The table lists the band gaps of 9 crystals that contain yttrium, calculated with r2SCAN in VASP. Prior to the calculations, each structure was relaxed using PBEsol. Mean atomic mass is determined by the formula and was not calculated.

| crystal | structure | band gap (eV) | mean atomic mass (u) |
|---|---|---|---|
| Y4Sb2S3 | P-6m2 | 0.0 | 77.3 |
| Y2PdPtBi2 | R3m | 0.0 | 149.5 |
| YScAl2N4 | P1 | 1.5 | 30.5 |
| Y2Sc4InN7 | I4mm | 0.5 | 40.8 |
| Y2Cd3Pb3 | P-6m2 | 0.0 | 142.1 |
| Y3AlCdS7 | P6_3 | 2.7 | 52.5 |
| YSc2GaN4 | Imm2 | 0.8 | 38.1 |
| LaYTi2O6 | Fm-3m | 0.0 | 42.0 |
| YScAl2N4 | P2/m | 1.1 | 30.5 |

Dividing the table by whether the crystals contain aluminium gives 3 crystals with a mean band gap of 1.8 eV and a remainder with a mean of 0.2 eV. The mean atomic mass and the band gap broadly move in opposite directions across the table. Y3AlCdS7 and YSc2GaN4 depart from this. Y3AlCdS7 has the higher mean atomic mass (52.5 u against 38.1 u), yet its band gap is larger (2.7 eV against 0.8 eV).